We calculated the band gaps of 14 crystals of space group P6_3mc with WC, using FLEUR MaX-R8.1, and list them in the table. The geometries were taken from an earlier relaxation with r2SCAN, a method different from the one used here. The column with the mean atomic mass comes from the formula of each crystal, not from the calculations.

```
crystal  band gap (eV)  mean atomic mass (u)
ZrNiGe            0.00                 74.18
TaNiGe            0.00                104.09
HgS               0.00                116.33
NbNiGe            0.00                 74.74
ZrC               0.00                 51.62
HfNiGe            0.00                103.27
KSnSb             0.26                 93.19
K2NaSb            0.33                 55.74
KSnAs             0.34                 77.58
Li2SeS            0.41                 31.23
KSnP              0.77                 62.93
MgZn2O3           1.32                 33.84
SiC               1.95                 20.05
ZnS               2.02                 48.72
```

Along the series KSnP 0.77 eV, KSnAs 0.34 eV, KSnSb 0.26 eV, in which a single element moves down its group, the band gap falls at each step. On the whole, the mean atomic mass is lower where the band gap is larger, although the rule is not strict. KSnAs and ZrC provide a counterexample. The band gap of KSnAs is larger (0.34 eV against 0.00 eV), but the mean atomic mass of KSnAs is higher (77.58 u against 51.62 u). A mean band gap of 0.00 eV belongs to the 4 crystals that contain germanium, and one of 0.74 eV to all the others.